For 12 crystals that contain vanadium, the table gives the density of states near the Fermi level and Fermi velocity as calculated with PBE in FLEUR. The calculations start from structures relaxed with PBEsol.

```
crystal   structure  DOS within 0.2 eV of the Fermi level (states/eV per atom)  mean Fermi velocity (×10⁵ m/s)
Ti2V          P-6m2                                                      1.408                            2.15
TiVMnCu        P4mm                                                      1.066                            2.22
TiV         WC type                                                      1.738                            2.48
VCrBi2        P-3m1                                                      0.853                            2.49
VN          WC type                                                      0.150                            2.52
V2MnFe       P4/mmm                                                      0.890                            2.62
VH        rock salt                                                      0.781                            3.05
VNi2           Immm                                                      0.846                            3.52
VZn3     Cu3Au type                                                      0.473                            3.73
V2CN           R-3m                                                      0.564                            3.78
HfVN2        P4/mmm                                                      0.703                            4.03
VWN2          P-3m1                                                      0.487                            5.03
```

The density of states near the Fermi level and the Fermi velocity run in opposite directions, with a higher density of states near the Fermi level generally going with a lower Fermi velocity. Compared with VN, HfVN2 has a higher density of states near the Fermi level (0.703 states/eV per atom against 0.150 states/eV per atom) but a higher Fermi velocity (4.03 ×10⁵ m/s against 2.52 ×10⁵ m/s), contrary to the trend. Separating the 3 crystals that contain titanium from the rest gives mean values of Fermi velocity of 2.28 ×10⁵ m/s and 3.42 ×10⁵ m/s, respectively.